Below are calculated volume per atom and density for 14 crystals of space group P4/m. The calculations used SevenNet-l3i5 and ran in SevenNet. No calculation went into the mean atomic mass. The formula determines it. Keep in mind that a calculated crystal is not always a real one. These results do not show whether each can be made, and some exist only on paper.

```json
[
  {"crystal": "Li2TaPO6", "mean atomic mass (u)": 32, "volume per atom (Å³)": 9.71, "density (g/cm³)": 5.5},
  {"crystal": "Li2TaVO6", "mean atomic mass (u)": 34, "volume per atom (Å³)": 10.80, "density (g/cm³)": 5.3},
  {"crystal": "Sr2ZrHfO6", "mean atomic mass (u)": 54, "volume per atom (Å³)": 14.19, "density (g/cm³)": 6.3},
  {"crystal": "ReMoS6", "mean atomic mass (u)": 59, "volume per atom (Å³)": 21.15, "density (g/cm³)": 4.7},
  {"crystal": "Sr2HfPbO6", "mean atomic mass (u)": 66, "volume per atom (Å³)": 14.62, "density (g/cm³)": 7.5},
  {"crystal": "Sr2HfSnO6", "mean atomic mass (u)": 57, "volume per atom (Å³)": 13.87, "density (g/cm³)": 6.8},
  {"crystal": "MnCr4FeB4", "mean atomic mass (u)": 36, "volume per atom (Å³)": 8.93, "density (g/cm³)": 6.7},
  {"crystal": "Li2TaNbO6", "mean atomic mass (u)": 38, "volume per atom (Å³)": 11.75, "density (g/cm³)": 5.4},
  {"crystal": "Sr4Ta2AlGaO12", "mean atomic mass (u)": 50, "volume per atom (Å³)": 12.51, "density (g/cm³)": 6.6},
  {"crystal": "MnFeW4B4", "mean atomic mass (u)": 89, "volume per atom (Å³)": 10.64, "density (g/cm³)": 13.9},
  {"crystal": "Li2TaSbO6", "mean atomic mass (u)": 41, "volume per atom (Å³)": 11.54, "density (g/cm³)": 5.9},
  {"crystal": "Cr4FeCoB4", "mean atomic mass (u)": 37, "volume per atom (Å³)": 8.89, "density (g/cm³)": 6.8},
  {"crystal": "Cs2GeSnI6", "mean atomic mass (u)": 122, "volume per atom (Å³)": 46.11, "density (g/cm³)": 4.4},
  {"crystal": "Sc3P2", "mean atomic mass (u)": 39, "volume per atom (Å³)": 19.05, "density (g/cm³)": 3.4}
]
```

At the top for volume per atom stands Cs2GeSnI6, with 46.11 Å³. At the bottom stands Cr4FeCoB4, with 8.89 Å³. The mean atomic mass and the volume per atom tend to rise together. Where the mean atomic mass is higher, the volume per atom is usually larger too. MnFeW4B4 and Sc3P2 go against the trend. The mean atomic mass is 89 u for MnFeW4B4 and 39 u for Sc3P2. But the volume per atom is 10.64 Å³ for MnFeW4B4 and 19.05 Å³ for Sc3P2, so it is smaller for MnFeW4B4.